Below you'll find 8 crystals that contain oxygen with their effective electron mass, density and minimum direct gap. These are calculated values. The method was rev-vdW-DF2, run in Quantum ESPRESSO.

```
crystal         electron mass (mₑ)  density (g/cm³)  minimum direct gap (eV)
PdGeO3 (C2/m)                 1.38             6.03                    0.823
ZrSO (P3m1)                   1.26             4.49                    2.070
MgSi2GeO6 (R3)                1.18             3.53                    3.445
SnPb5O8 (P-1)                 1.17             8.33                    2.441
LiSbO2 (P4mm)                 0.86             4.48                    1.806
CO2 (Pnma)                    0.76             1.67                    6.508
MgSn3O4 (Cm)                  0.39             5.78                    1.418
BiSbO4 (Cmmm)                 0.37             7.49                    1.783
```

PdGeO3 has the largest effective electron mass in the table, at 1.38 mₑ. BiSbO4 has the smallest, at 0.37 mₑ. Knowing the density of a crystal here tells you little about its effective electron mass.